**Results for crystals that contain titanium, mean nearest-neighbour distance, density and density of states near the Fermi level**

Below you'll find mean nearest-neighbour distance, density and density of states near the Fermi level of 14 crystals that contain titanium, as calculated with PBEsol in GPAW 26.7.0. The column for mean atomic mass doesn't depend on the calculations at all, only on the formula.

| crystal | structure | mean atomic mass (u) | mean nearest-neighbour distance (Å) | density (g/cm³) | DOS within 0.2 eV of the Fermi level (states/eV per atom) |
|---|---|---|---|---|---|
| Ti2TaSiC4 | P3m1 | 44.1 | 1.970 | 5.86 | 0.35 |
| Ti2CrN3 | Immm | 31.6 | 2.058 | 5.81 | 0.37 |
| TiC | P6_3/mmc | 29.9 | 2.069 | 4.20 | 0.12 |
| Ti2CO | R-3m | 30.9 | 2.112 | 5.23 | 0.41 |
| TiNb2MoN4 | P2/m | 48.2 | 2.168 | 7.92 | 0.27 |
| Hf2TiP2O | I4/mmm | 80.5 | 2.277 | 8.67 | 0.72 |
| TiCr3Si4 | R3 | 39.5 | 2.338 | 5.24 | 0.70 |
| Hf3TiAlSi3 | Pm | 86.8 | 2.554 | 8.60 | 0.42 |
| TiNbAl3IrRu4 | Amm2 | 81.8 | 2.560 | 9.71 | 0.40 |
| TiMo7 | P4/mmm | 89.9 | 2.705 | 9.78 | 0.51 |
| Ti2AgPt | P4/mmm | 99.7 | 2.755 | 10.58 | 1.23 |
| TiTaAl6 | P-6m2 | 48.8 | 2.772 | 5.17 | 0.60 |
| TiInAgPd | F-43m | 94.2 | 2.785 | 9.41 | 0.60 |
| Ba2ZrTiTe6 | P-3m1 | 117.9 | 2.972 | 6.21 | 0.45 |

There is a tendency for mean nearest-neighbour distance and mean atomic mass to rise together: where the mean nearest-neighbour distance is larger, the mean atomic mass is usually higher too. Ti2CO goes against this: its mean nearest-neighbour distance is larger than that of Ti2TaSiC4 (2.112 Å against 1.970 Å), yet its mean atomic mass is lower, 30.9 u against 44.1 u. There is also a mismatch between TiTaAl6 and Hf3TiAlSi3. With 2.772 Å, TiTaAl6 has a larger mean nearest-neighbour distance than Hf3TiAlSi3 at 2.554 Å, and still the mean atomic mass of TiTaAl6, 48.8 u, is lower than the 86.8 u found for Hf3TiAlSi3.

Some of the crystals listed exist only on paper, and calculations of this kind do not settle whether all of them can be made.